Calculated lattice parameter c and lattice parameter b for 17 crystals of space group F222. Method: PBE. Code: GPAW. Not computed: mean atomic mass. It is fixed by the formula.

```
crystal,c (Å),mean atomic mass (u),b (Å)
TiVSi4,8.48,35.19,8.14
TiTaSi4,8.63,56.86,8.35
TiNbSi4,8.63,42.19,8.35
TiVGe4,8.74,64.89,8.55
TiNiSi2Ge2,8.85,51.33,8.11
ScVGe4,8.93,64.40,8.72
ScTaGe4,9.03,86.07,8.83
HfNbGe4,9.04,93.65,8.83
TiAl4W,9.11,56.61,8.39
NbAl4Mo,9.13,49.46,8.43
TiAl4Mo,9.14,41.96,8.37
HfNiSi2Ge2,9.18,73.10,8.17
HfVAl2Sb2,9.36,87.82,9.13
ScVAl2Sb2,9.38,65.56,9.17
Cd2CuAuPb2,10.23,149.96,10.10
GaIn3Te2Se2,11.76,103.42,11.65
ZnCdSb4,12.31,110.81,11.93
```

Largest value of lattice parameter b is for ZnCdSb4 (11.93 Å). Smallest is for TiNiSi2Ge2 (8.11 Å). Crystals with a larger lattice parameter b mostly have a higher mean atomic mass too. Not without exceptions. NbAl4Mo and HfNiSi2Ge2 go against this. Lattice parameter b: 8.43 Å for NbAl4Mo, 8.17 Å for HfNiSi2Ge2. Mean atomic mass: 49.46 u for NbAl4Mo, 73.10 u for HfNiSi2Ge2. So NbAl4Mo has the larger lattice parameter b but the lower mean atomic mass. Mean lattice parameter b for the 3 crystals that contain antimony: 10.08 Å. For the rest: 8.79 Å.